What follows are the calculated minimum direct gap, ionisation energy, electron affinity and surface energy of 9 films with (110) faces. The method was r2SCAN, and the program was GPAW.

| crystal | crystal structure | film | minimum direct gap (eV) | ionisation energy (eV) | electron affinity (eV) | surface energy (J/m²) |
|---|---|---|---|---|---|---|
| ZnS(110) | zinc blende | 7.7 Å | 3.01 | 6.3 | 3.3 | 0.5 |
| LiGaSe2(110) | I-42d | 10.4 Å | 2.81 | 6.3 | 3.5 | 0.5 |
| AgGaS2(110) | I-42d | 6.0 Å | 2.36 | 6.2 | 3.8 | 0.5 |
| LiI(110) | rock salt | 6.4 Å | 3.87 | 5.8 | 2.0 | 0.3 |
| HgS(110) | zinc blende | 22.9 Å | 0.39 | 5.8 | 5.4 | 0.3 |
| CsCl(110) | CsCl type | 5.6 Å | 5.13 | 5.7 | 0.6 | 0.2 |
| SrC2(110) | I4/mmm | 14.6 Å | 2.28 | 4.8 | 2.8 | 0.4 |
| InSb(110) | zinc blende | 11.5 Å | 0.89 | 4.8 | 3.9 | 0.5 |
| SrH2(110) | fluorite | 8.3 Å | 2.07 | 3.6 | 1.6 | 0.5 |

As a rule, the minimum direct gap is smaller where the electron affinity is larger. ZnS(110) and SrH2(110) break the pattern. The electron affinity of ZnS(110), 3.3 eV, is larger than the 1.6 eV of SrH2(110). Even so, its minimum direct gap is larger: 3.01 eV against 2.07 eV. LiGaSe2(110) and SrC2(110) also go against the trend. LiGaSe2(110) has the larger electron affinity, at 3.5 eV against 2.8 eV. Yet its minimum direct gap of 2.81 eV is larger than the 2.28 eV of SrC2(110).